## The ionisation energy, band gap and electron affinity of films with (001) faces, as calculated

The following table holds calculated values of the ionisation energy, band gap and electron affinity for 19 films with (001) faces. The calculations were done with HSE06@PBE in GPAW 26.7.0. The calculations were done on structures that had previously been relaxed with PBE.

| crystal | crystal structure | film | ionisation energy (eV) | band gap (eV) | electron affinity (eV) |
|---|---|---|---|---|---|
| KNa2AuO2(001) | Pnnm | 4.0 Å | 3.364 | 2.64 | 0.7 |
| NaSb(001) | P2_1/c | 5.6 Å | 3.939 | 1.67 | 2.3 |
| KNaTe(001) | Pnma | 18.7 Å | 4.079 | 2.51 | 1.6 |
| Ba2HfO4(001) | I4/mmm | 20.4 Å | 4.899 | 4.08 | 0.8 |
| KSbS2(001) | C2/c | 8.9 Å | 5.133 | 2.17 | 3.0 |
| Si(001) | diamond | 13.7 Å, H-capped | 5.262 | 1.65 | 3.6 |
| Na3HF2(001) | C2/m | 19.0 Å | 5.441 | 4.73 | 0.7 |
| Cd2P3Cl(001) | C2/c | 11.3 Å | 5.446 | 0.42 | 5.0 |
| MgZnO2(001) | – | 9 Å, Zn at the surface | 5.938 | 2.92 | 3.0 |
| SnF2(001) | P4_12_12 | 6.3 Å | 6.259 | 3.83 | 2.4 |
| ZnO(001) | rock salt | 8.7 Å | 6.616 | 2.35 | 4.3 |
| Hf5Se2O8(001) | – | 13 Å, Se at the surface | 6.804 | 3.36 | 3.4 |
| MgSiO3(001) | C2/m | 11.1 Å | 7.440 | 4.32 | 3.1 |
| LiAlO2(001) | P4_12_12 | 6.3 Å | 7.661 | 5.46 | 2.2 |
| K3Ag2F5(001) | – | 14 Å, Ag at the surface | 7.744 | 3.60 | 4.1 |
| NbInO4(001) | P2/c | 10.4 Å | 8.002 | 4.31 | 3.7 |
| HfO2(001) | Pbca | 10.2 Å | 8.428 | 5.34 | 3.1 |
| MgGeO3(001) | C2/m | 11.9 Å | 8.480 | 4.19 | 4.3 |
| NaF(001) | rock salt | 9.4 Å | 8.619 | 7.66 | 1.0 |

The ionisation energy and the band gap broadly rise together: the crystals with a higher ionisation energy mostly have a larger band gap. Against this tendency, ZnO(001) has a higher ionisation energy than Ba2HfO4(001) (6.616 eV against 4.899 eV) and still a smaller band gap (2.35 eV against 4.08 eV). Na3HF2(001) and Cd2P3Cl(001) have nearly the same ionisation energy (5.441 eV and 5.446 eV), but clearly different band gaps: 4.73 eV and 0.42 eV. The mean band gap is 4.96 eV among the 4 crystals that contain fluorine and 3.16 eV among the others. The largest band gap in the table is found for NaF(001) (7.66 eV), and the smallest for Cd2P3Cl(001) (0.42 eV).